**Films with (001) faces: band gap, electron affinity and ionisation energy**

We calculated the band gap, electron affinity and ionisation energy of 8 films with (001) faces with PBEsol, using Quantum ESPRESSO. The values are collected below.

| crystal | crystal structure | film | band gap (eV) | electron affinity (eV) | ionisation energy (eV) |
|---|---|---|---|---|---|
| Si(001) | C2/m | 7.9 Å, H-capped | 0.964 | 4.013 | 4.98 |
| SiGe(001) | C2/m | 6.7 Å, H-capped | 1.410 | 3.568 | 4.98 |
| Mg2ZnO3(001) | C2/m | 11.3 Å | 1.990 | 3.650 | 5.64 |
| RbCl(001) | rock salt | 9.8 Å | 4.800 | 1.252 | 6.05 |
| Li2CO3(001) | C2/c | 8.4 Å | 5.064 | 1.015 | 6.08 |
| NaBH4(001) | P4_2/nmc | 11.6 Å | 5.787 | 0.959 | 6.75 |
| NaBrO3(001) | P2_13 | 6.7 Å | 4.378 | 2.416 | 6.79 |
| SnO2(001) | Pbcn | 7.9 Å | 0.719 | 6.565 | 7.28 |

- At the two ends of the electron affinity range are SnO2(001), with 6.565 eV, and NaBH4(001), with 0.959 eV.
- The band gap mostly runs against the electron affinity. A crystal whose electron affinity is larger usually has a smaller band gap.
- Compare Mg2ZnO3(001) and SiGe(001): the electron affinity of Mg2ZnO3(001) is larger (3.650 eV against 3.568 eV), while its band gap of 1.990 eV is larger than the 1.410 eV of SiGe(001).